The table below lists the Young's modulus and elastic constant C33 of 14 crystals that contain mercury, as calculated with PBEsol in VASP 6.6.1. Unlike the other columns, the mean atomic mass comes from the formula of each crystal rather than from the calculations.

| crystal | Young's modulus (GPa) | mean atomic mass (u) | C33 (GPa) |
|---|---|---|---|
| Hg2Ir (P4/mmm) | 140.0 | 198 | 244 |
| HgS (wurtzite) | 43.5 | 116 | 93 |
| Cd2HgTe2Se (P3m1) | 37.0 | 127 | 70 |
| Cd3HgTe3S (R3m) | 38.7 | 119 | 64 |
| Hg2GeSnAs4 (I-4) | 67.8 | 112 | 78 |
| Cd2HgTe3 (P3m1) | 36.7 | 135 | 67 |
| CdHg4Te5 (I-4m2) | 37.8 | 155 | 50 |
| Hg4TeSe2S (P-42m) | 35.8 | 140 | 60 |
| Zn2HgTe3 (I-4m2) | 52.4 | 119 | 64 |
| NaLiHgTe2 (P-4m2) | 30.4 | 97 | 47 |
| AlGaHgS4 (I-4) | 58.2 | 61 | 59 |
| Hg2Pd (P4/mmm) | 73.9 | 169 | 166 |
| Zn2Hg2TeS3 (P3m1) | 46.6 | 94 | 112 |
| HgH2 (rutile) | 17.4 | 68 | 24 |

Of the crystals in the table, Hg2Ir has the highest elastic constant C33, at 244 GPa, and HgH2 the lowest elastic constant C33, at 24 GPa. Across the table, crystals with a higher Young's modulus mostly have a higher elastic constant C33 as well, although the link is not strict. A counterexample appears with AlGaHgS4 and Cd2HgTe2Se: with 58.2 GPa against 37.0 GPa, AlGaHgS4 has the higher Young's modulus, and still its elastic constant C33 is lower, at 59 GPa compared with 70 GPa.

Calculations of this kind do not show whether all of these crystals can be made, and some of them exist only on paper.